# Computed Fermi velocity and heat capacity at 300 K of selected crystals with the fcc structure

The following table gives calculated Fermi velocity and heat capacity at 300 K for 13 crystals with the fcc structure. The calculations used PBEsol and were carried out with Quantum ESPRESSO.

| crystal | mean Fermi velocity (×10⁵ m/s) | isobaric heat capacity at 300 K (J/(K·mol of atoms)) |
|---|---|---|
| Ru | 6.9 | 24.7 |
| Ir | 8.0 | 24.9 |
| Tc | 7.1 | 25.0 |
| Rh | 6.2 | 24.7 |
| Zr | 5.1 | 25.5 |
| Hf | 4.8 | 25.8 |
| Cu | 10.8 | 24.2 |
| Li | 8.0 | 23.6 |
| Au | 13.4 | 25.7 |
| Ti | 3.6 | 25.0 |
| Ag | 14.2 | 25.3 |
| Re | 7.4 | 25.1 |
| Pb | 14.3 | 26.4 |

Pb shows the highest Fermi velocity in the set, 14.3 ×10⁵ m/s, while Ti shows the lowest, 3.6 ×10⁵ m/s. These data do not suggest a clear dependence of the heat capacity at 300 K on the Fermi velocity.